# Calculated band gaps for crystals that contain sulfur

This report covers 9 crystals that contain sulfur. Their band gaps were obtained from G0W0@PBE calculations carried out with VASP. We did not relax the structures with the same method. They had been relaxed with PBE+D3(BJ) before these calculations. We list the mean atomic mass as well, but it is fixed by the formula and not computed in these runs.

| crystal | band gap (eV) | mean atomic mass (u) |
|---|---|---|
| AlPS4 (I222) | 4.1 | 31.03 |
| WMoS4 (Pm) | 1.2 | 68.01 |
| W3MoSe6S2 (Pm) | 1.1 | 98.78 |
| WSeS (Pm) | 1.2 | 98.29 |
| GaS (R-3m) | 2.4 | 50.89 |
| WMoS4 (P-3m1) | 1.3 | 68.01 |
| SiS2 (I-42d) | 4.1 | 30.74 |
| W3MoS8 (P-6m2) | 1.4 | 75.33 |
| SnSeS (Cc) | 2.0 | 76.58 |

Of the crystals in the table, 5 contain tungsten. Their mean band gap is 1.2 eV, while the others have a mean of 3.1 eV. Most crystals with a larger band gap show a lower mean atomic mass, but this holds as a tendency rather than a rule. An example that breaks the trend is SnSeS, which has a larger band gap than WMoS4 (Pm) (2.0 eV and 1.2 eV) but a mean atomic mass that is higher (76.58 u and 68.01 u).